### Computed band gap and effective hole mass for crystals of four elements

The table below holds the band gap and effective hole mass of 6 crystals of four elements. All values were calculated with LDA in VASP 6.6.1. The geometries come from an earlier relaxation with r2SCAN+rVV10.

| crystal | band gap (eV) | hole mass (mₑ) |
|---|---|---|
| WMoTeS3 (P2_1/m) | 0.6 | 1.05 |
| Ca2TaBiO6 (Pmm2) | 1.5 | 1.22 |
| AgCNO (Cm) | 2.2 | 1.59 |
| TaPb2BiO6 (Pmm2) | 1.2 | 1.40 |
| GeSnPb2F8 (P4mm) | 3.3 | 2.85 |
| WMoTeSe3 (Cm) | 0.8 | 1.08 |

On the whole, the effective hole mass rises with the band gap, though not in every case. A counterexample is Ca2TaBiO6, whose band gap of 1.5 eV is larger than the 1.2 eV of TaPb2BiO6, while its effective hole mass, 1.22 mₑ, is smaller than the 1.40 mₑ found for TaPb2BiO6. The band gap of GeSnPb2F8, 3.3 eV, is the largest in the table, and that of WMoTeS3, 0.6 eV, is the smallest.